The table lists the change in volume per atom and distance to the site's neighbours of 7 lead-doped crystals that contain thallium. All values were calculated with PBE in the unnamed code.

```
crystal      crystal structure                                                              defect  change in volume (%)  mean distance to neighbours (Å)
Y3ZnTlP4                 P-43m                                          Pb-doped, cell of 36 atoms                  -1.0                             2.99
TlI                     I4/mmm   Pb-doped, +1% biaxial strain in the (001) plane, cell of 32 atoms                  -0.4                             3.36
Tl                         hcp  Pb-doped, −1% biaxial strain in the (0001) plane, cell of 36 atoms                  -0.1                             3.53
Cs2Tl2Cl3F3                R3m                                          Pb-doped, cell of 30 atoms                   0.2                             2.67
Li3TlTe3                 Pm-3m                                          Pb-doped, cell of 56 atoms                   0.4                             3.04
Tl6BiSb5                 P-4m2                                          Pb-doped, cell of 24 atoms                   1.0                             3.00
La3Ga2In3Tl                 P3                                          Pb-doped, cell of 27 atoms                   1.8                             3.30
```

Pb-doped La3Ga2In3Tl shows the largest change in volume per atom in the table, with 1.8 %. Pb-doped Y3ZnTlP4 lies at the other end, with -1.0 %. No systematic trend links the change in volume per atom to the distance to the site's neighbours in this set.